For 14 films with (10-10) faces, the density of states near the Fermi level and work function were calculated with r2SCAN+rVV10 in VASP. The results are given below. Before the present calculations, each structure was relaxed with PBE.

| crystal | crystal structure | film | DOS within 0.2 eV of the Fermi level (states/eV per atom) | work function (eV) |
|---|---|---|---|---|
| NiAs(10-10) | NiAs type | 9.5 Å | 0.67 | 5.069 |
| Ti2CN(10-10) | R-3m | 4.4 Å | 0.72 | 4.372 |
| CoPd(10-10) | R-3m | 3.9 Å | 0.70 | 4.661 |
| NiTe2(10-10) | CdI2 type | 13.3 Å | 0.49 | 4.905 |
| MoN(10-10) | P6_3/mmc | 9.9 Å | 0.48 | 4.901 |
| TiAl3Ni2(10-10) | P-3m1 | 4.8 Å | 0.83 | 4.518 |
| RuMoP(10-10) | P-62m | 5.2 Å | 1.13 | 4.224 |
| Al5Mo(10-10) | P6_322 | 8.5 Å | 0.49 | 4.212 |
| Ir(10-10) | hcp | 14.3 Å | 1.33 | 5.574 |
| ZrHf3(10-10) | – | 11 Å, Zr at the surface | 1.26 | 3.778 |
| TiNbC2(10-10) | R-3m | 4.5 Å | 0.64 | 4.275 |
| TaNb2N3(10-10) | P-62m | 4.5 Å | 0.66 | 4.247 |
| ZrHf2CN2(10-10) | P-3m1 | 5.6 Å | 0.42 | 3.991 |
| Sc(10-10) | hcp | 11.5 Å | 1.76 | 3.715 |

The density of states near the Fermi level and the work function show no clear relation in this table. Across the table, Sc(10-10) is at the top end of the density of states near the Fermi level range with 1.76 states/eV per atom, and ZrHf2CN2(10-10) is at the bottom end with 0.42 states/eV per atom. Splitting the table, the 4 crystals that contain nitrogen give a mean density of states near the Fermi level of 0.57 states/eV per atom and the others a mean of 0.93 states/eV per atom.